Below are effective hole mass, effective electron mass and mean nearest-neighbour distance of 6 single layers. None of the values is measured. They were computed in the unnamed code with r2SCAN.

| crystal | hole mass (mₑ) | electron mass (mₑ) | mean nearest-neighbour distance (Å) |
|---|---|---|---|
| ZrTe2I2 | 1.94 | 1.3 | 2.8579 |
| ZrTiS6 | 0.49 | 0.7 | 2.2931 |
| PtSnSe2S2 | 0.39 | 0.5 | 2.4777 |
| Zr3HfS8 | 0.28 | 0.5 | 2.5563 |
| ScBiSb2Te6 | 0.78 | 0.3 | 2.9600 |
| Sn2PNCl2 | 0.27 | 0.2 | 2.2287 |

The effective hole mass and the mean nearest-neighbour distance tend to rise together. Crystals with a larger effective hole mass mostly have a larger mean nearest-neighbour distance. Compare ZrTiS6 with Zr3HfS8. The effective hole mass of ZrTiS6 is larger, at 0.49 mₑ against 0.28 mₑ. The mean nearest-neighbour distance of ZrTiS6 is smaller, at 2.2931 Å against 2.5563 Å. This breaks the trend. The mean nearest-neighbour distance spans from 2.2287 Å for Sn2PNCl2 to 2.9600 Å for ScBiSb2Te6.